**Calculated formation energy and mean nearest-neighbour distance across crystals that contain bismuth**

The table below lists formation energy and mean nearest-neighbour distance for 14 crystals that contain bismuth, all calculated with PET-OMat-S in UPET 0.3.1.

| crystal | formation energy (eV/atom) | mean nearest-neighbour distance (Å) |
|---|---|---|
| InSnBi (I4mm) | 0.04 | 3.348 |
| DyBi (rock salt) | -0.84 | 3.166 |
| BiSb (wurtzite) | 0.13 | 2.990 |
| Au5Bi (R32) | 0.03 | 2.931 |
| Hg2BiCl (R3m) | -0.19 | 2.876 |
| Sr2Zr2Bi3Cl3 (Amm2) | -1.07 | 2.876 |
| Ag3Bi2SbS6 (P-3m1) | -0.20 | 2.802 |
| AlInBiSb (R3m) | -0.02 | 2.764 |
| In4BiSbP2 (Pmm2) | -0.08 | 2.697 |
| Ba2TaBiS6 (R-3) | -1.24 | 2.626 |
| Ge2Bi2S5 (Cm) | -0.26 | 2.534 |
| Ni2BiBr (P-4m2) | 0.21 | 2.469 |
| Fe3Bi3S8 (R-3m) | -0.20 | 2.451 |
| AlB3Bi2As2 (Cm) | 0.46 | 2.222 |

Knowing the formation energy of a crystal here tells you little about its mean nearest-neighbour distance. For the formation energy, the extremes are AlB3Bi2As2 (0.46 eV/atom) and Ba2TaBiS6 (-1.24 eV/atom).